Sulfur vacancies compared by defect formation energy, maximum shift of a host atom and outward shift of the neighbours

For 7 sulfur vacancies, the table gives the defect formation energy, maximum shift of a host atom and outward shift of the neighbours as calculated with MACE-MPA-0 in MACE.

| crystal | crystal structure | defect | defect formation energy (eV) | max. shift of a host atom (Å) | mean outward shift of neighbours (Å) |
|---|---|---|---|---|---|
| Bi2S2O | – | S vacancy (1-fold site), sheet, cell of 19 atoms | 1.48 | 0.909 | -0.9 |
| Li3PSe2S2 | P-42_1m | S vacancy, cell of 31 atoms | 1.13 | 0.816 | -0.4 |
| MgPb3S4 | R-3m | S vacancy (next to 6 Pb), cell of 31 atoms | 1.85 | 0.341 | -0.1 |
| Zn2SeS | P-4m2 | S vacancy, −1% biaxial strain in the (001) plane, cell of 31 atoms | 3.60 | 0.670 | -0.1 |
| TaWMoS6 | – | S vacancy (next to 1 Mo and 2 Ta), sheet, cell of 26 atoms | 2.43 | 0.082 | 0.1 |
| Hf2SN2 | Immm | S vacancy, cell of 24 atoms | 3.74 | 0.097 | 0.1 |
| RbYS2 | R-3m | S vacancy, cell of 27 atoms | 4.11 | 0.207 | 0.2 |

Crystals with a larger maximum shift of a host atom mostly have a smaller outward shift of the neighbours. Compare the S vacancy in RbYS2 and the S vacancy in TaWMoS6. The maximum shift of a host atom of the S vacancy in RbYS2 is larger, 0.207 Å against 0.082 Å, but its outward shift of the neighbours is larger: 0.2 Å against 0.1 Å. We find the largest outward shift of the neighbours for the S vacancy in RbYS2, at 0.2 Å, and the smallest outward shift of the neighbours for the S vacancy in Bi2S2O, at -0.9 Å.